### Data brief on sheets that contain phosphorus: minimum direct gap and mean nearest-neighbour distance

I ran PBE+D3(BJ) calculations in Quantum ESPRESSO 7.5 on 8 sheets that contain phosphorus, and the table below collects their minimum direct gap and mean nearest-neighbour distance.

```
crystal	form	minimum direct gap (eV)	mean nearest-neighbour distance (Å)
Be2PI	2 layers	1.6	2.1713
Zn2PBr	turned 180°, Br over P	0.2	2.3635
InCuP2Se6	single layer	0.6	2.3138
Al2PCl	2 layers	1.8	2.2521
BP	single layer	0.9	1.8498
Zn2PI	parallel, I over P	0.7	2.4059
AlB3P2N2	2 layers	2.1	1.6140
Zn2PCl	single layer	0.2	2.3359
```

The crystals that contain zinc, 3 in number, average 0.4 eV in minimum direct gap, while the rest average 1.4 eV. Where the mean nearest-neighbour distance is larger, the minimum direct gap is usually smaller. Compare Al2PCl with BP: Al2PCl has the larger mean nearest-neighbour distance (2.2521 Å versus 1.8498 Å), but a minimum direct gap (1.8 eV) that is larger than that of BP (0.9 eV). A second exception: Zn2PI has the larger mean nearest-neighbour distance (2.4059 Å against 2.3359 Å for Zn2PCl), yet its minimum direct gap is larger (0.7 eV against 0.2 eV).